Calculated Fermi velocity and density of states near the Fermi level for elemental crystals

The table below holds calculated values of Fermi velocity and density of states near the Fermi level for 7 elemental crystals. All of them come from PBE+rVV10L runs in VASP. The structures come from a prior relaxation with PBEsol.

```
crystal	mean Fermi velocity (×10⁵ m/s)	DOS within 0.2 eV of the Fermi level (states/eV per atom)
Ag (I4/mmm)	14.12	0.269
Al (fcc)	14.81	0.382
Sn (I4/mmm)	15.69	0.519
Sb (bcc)	14.75	0.592
Ru (hcp)	6.57	0.797
Ir (fcc)	8.05	0.893
Fe (bcc)	4.09	0.945
```

The Fermi velocity peaks at 15.69 ×10⁵ m/s for Sn and bottoms out at 4.09 ×10⁵ m/s for Fe. Crystals with a higher Fermi velocity mostly have a lower density of states near the Fermi level. Compare Sn with Ag: Sn has the higher Fermi velocity (15.69 ×10⁵ m/s versus 14.12 ×10⁵ m/s) but the higher density of states near the Fermi level (0.519 states/eV per atom versus 0.269 states/eV per atom).